Crystals of four elements and their calculated net spin moments per atom

The entries in the table are the net spin moments per atom of 10 crystals of four elements, computed with HSE06 in VASP. The atomic positions and cell shapes had already been relaxed with rev-vdW-DF2 before the present calculations. The mean atomic mass is simply obtained from the formula, whereas the other values come from the calculations.

\begin{tabular}{lrrr}
\hline
crystal & structure & net moment per atom (μB) & mean atomic mass (u) \\
\hline
VW3Te4Se4 & P3m1 & 0.083 & 119.06 \\
V2WMoTe8 & P-6m2 & 0.167 & 116.87 \\
HfVSnSe6 & P3m1 & 0.111 & 91.33 \\
TiMnIr2Br12 & C2 & 0.312 & 90.38 \\
CoBiSO2 & Pmm2 & 0.000 & 66.39 \\
ZrVSe2S2 & P-3m1 & 0.168 & 60.70 \\
Ti2CrSe4S2 & P3m1 & 0.254 & 58.64 \\
V2WMoS8 & P-6m2 & 0.167 & 53.18 \\
ZrNbVS6 & P3m1 & 0.118 & 47.49 \\
La2AlCoO6 & P4/mmm & 0.000 & 45.97 \\
\hline
\end{tabular}

No clear trend links the mean atomic mass to the net spin moment per atom among the entries listed.

Whether each of these crystals can be made is a question these calculations do not answer, and some of them exist only on paper.